**Calculated bulk modulus and formation energy of crystals that contain molybdenum**

We calculated the bulk modulus and formation energy of 10 crystals that contain molybdenum. The method was MACE-MPA-0, and the runs were done in MACE.

| crystal | structure | bulk modulus (GPa) | formation energy (eV/atom) |
|---|---|---|---|
| MnMoSi2 | P2_1 | 158.6 | -0.407 |
| AlNiWMo | F-43m | 199.9 | -0.009 |
| YTaW3Mo | R3m | 206.9 | 0.102 |
| Mo3Si4Ge2 | C2 | 220.8 | -0.332 |
| Hf3WMo2N6 | P3 | 240.0 | -0.865 |
| NbRuMo | P3m1 | 263.9 | 0.013 |
| TiRu6Mo | P-6m2 | 267.1 | -0.144 |
| AlAgPt2Mo12 | P2/m | 267.7 | -0.012 |
| Ti2CrMo3N6 | P-31m | 371.7 | -0.809 |
| ReMoB2 | P2/c | 403.7 | -0.328 |

YTaW3Mo has the highest formation energy here, 0.102 eV/atom. Hf3WMo2N6 has the lowest, -0.865 eV/atom. Sorting by formation energy does not sort the bulk modulus. The two look unrelated in this set of crystals. Take Mo3Si4Ge2 and ReMoB2. The formation energy barely differs, -0.332 eV/atom versus -0.328 eV/atom. The bulk modulus does differ, 220.8 GPa versus 403.7 GPa.